**Crystals of space group P3m1 that contain arsenic: band gap and lattice parameter a**

The table below lists the band gap and lattice parameter a of 13 crystals of space group P3m1 that contain arsenic, which we calculate with rSCAN in GPAW. The formula fixes the mean atomic mass, so this column does not depend on the calculations.

```
crystal     band gap (eV)  mean atomic mass (u)   a (Å)
GaIn2Sb2As           0.00                   103  4.4310
AlSbAs2              0.00                    75  3.9730
Ga4Sb2AsP            0.00                    79  4.1326
In2SbAs              0.00                   107  4.4593
In3AsP2              0.59                    80  4.2172
Al4Sb2AsP            0.76                    57  4.1392
B3Sb2As              0.87                    58  3.6049
AlInAs2              1.05                    73  4.1482
GaAlAs2              1.19                    62  4.0051
B3AsP2               1.27                    28  3.2646
Ga3AsP2              1.63                    58  3.9200
Al3AsP2              1.69                    36  3.9173
Al2GaAs2P            1.72                    51  3.9681
```

- Crystals with a higher mean atomic mass tend to have a smaller band gap, though the relation is not strict.
- The tendency does not hold for GaAlAs2 and Al4Sb2AsP. With 62 u against 57 u, GaAlAs2 has the higher mean atomic mass, yet its band gap is larger: 1.19 eV against 0.76 eV.
- With 57 u and 58 u, the mean atomic mass of Al4Sb2AsP and Ga3AsP2 is almost equal, while the band gap is 0.76 eV for Al4Sb2AsP and 1.63 eV for Ga3AsP2.